### Crystals that contain hydrogen: Fermi velocity and density

This table contains 9 crystals that contain hydrogen together with their Fermi velocity and density, each calculated with r2SCAN as implemented in GPAW.

\begin{tabular}{lrrr}
\hline
crystal & structure & mean Fermi velocity (×10⁵ m/s) & density (g/cm³) \\
\hline
ZnAgH2 & P4/mmm & 11.6 & 6.32 \\
ZnCuH2 & P4/mmm & 9.2 & 6.33 \\
YH2 & fluorite & 6.7 & 4.31 \\
ScH2 & fluorite & 5.9 & 2.89 \\
GaGePbH & P3m1 & 5.9 & 7.59 \\
NbH & I4/mmm & 5.7 & 7.76 \\
VH2 & fluorite & 3.5 & 4.74 \\
HfH2 & fluorite & 2.9 & 11.48 \\
TiH2 & fluorite & 2.0 & 3.88 \\
\hline
\end{tabular}

The density ranges from 2.89 g/cm³ for ScH2 to 11.48 g/cm³ for HfH2. Within this table, the Fermi velocity cannot be inferred from the density. The two show no clear trend.